This exercise uses calculated data for 9 point defects in crystals that contain chlorine. The table gives maximum atomic spin moment and gap between filled and empty levels, obtained with PBE in SIESTA 5.4.2. Before these calculations, all structures had been relaxed with PBEsol.

```
crystal	crystal structure	defect	max. spin moment of an atom (μB)	gap between filled and empty levels (eV)
CsCl	CsCl type	Cl vacancy, cell of 31 atoms	0.1	0.000
NaCl	rock salt	Cl vacancy, cell of 31 atoms	0.1	0.299
Cs2NaCl3	P-3m1	Na vacancy, cell of 23 atoms	0.1	0.000
BaPCl	Cc	12.5% S, −3% biaxial strain in the (001) plane	0.3	0.180
PbClF	Pmmn	O-doped, −2% biaxial strain in the (100) plane, cell of 24 atoms	0.4	0.000
K2PtCl6	Fm-3m	Pt vacancy, cell of 35 atoms	0.6	0.000
CaCl2	Pnnm	6.25% S	0.9	0.901
CrH12IN4Cl2	C2/m	S-doped, cell of 40 atoms	2.8	0.140
Na2MnCl4	Pbam	Cl vacancy (4-fold site), cell of 27 atoms	4.6	0.000
```

Plotting the maximum atomic spin moment against the gap between filled and empty levels would give a scattered picture. In this table the two show no clear connection.